A table of crystals that contain lithium with their Fermi velocity, density of states near the Fermi level, Debye temperature and shear modulus

In the table, 7 crystals that contain lithium appear with their Fermi velocity, density of states near the Fermi level, Debye temperature and shear modulus. Each value was calculated with PBE+D3(BJ) in CP2K 2026.2.

<table>
<tr><th>crystal</th><th>structure</th><th>mean Fermi velocity (×10⁵ m/s)</th><th>DOS within 0.2 eV of the Fermi level (states/eV per atom)</th><th>elastic Debye temperature (K)</th><th>shear modulus (GPa)</th></tr>
<tr><td>Li3Ag</td><td>I4/mmm</td><td>8.1</td><td>0.36</td><td>249.96</td><td>12</td></tr>
<tr><td>LiPb</td><td>CsCl type</td><td>14.7</td><td>0.33</td><td>154.02</td><td>14</td></tr>
<tr><td>LiMgSn</td><td>half-Heusler</td><td>9.2</td><td>0.40</td><td>277.35</td><td>21</td></tr>
<tr><td>Ca2LiIn</td><td>Heusler</td><td>3.7</td><td>0.55</td><td>291.86</td><td>22</td></tr>
<tr><td>Ca2LiTl</td><td>Heusler</td><td>3.7</td><td>0.51</td><td>243.01</td><td>22</td></tr>
<tr><td>Ca2LiGa</td><td>Heusler</td><td>3.5</td><td>0.56</td><td>341.56</td><td>24</td></tr>
<tr><td>LiAlAg2</td><td>Heusler</td><td>12.4</td><td>0.26</td><td>327.25</td><td>41</td></tr>
</table>

As a rule, though not without exceptions, the crystals with the higher Debye temperature were also those with the higher shear modulus. This did not hold for LiMgSn and Ca2LiTl. Although the Debye temperature was higher for LiMgSn (277.35 K) than for Ca2LiTl (243.01 K), the shear modulus of LiMgSn (21 GPa) was lower than that of Ca2LiTl (22 GPa).

With only one element exchanged for its heavier group partner at each step, the Debye temperature went down every time: Ca2LiGa 341.56 K, Ca2LiIn 291.86 K, Ca2LiTl 243.01 K. The highest Debye temperature in the table belonged to Ca2LiGa, at 341.56 K, while LiPb had the lowest Debye temperature, at 154.02 K.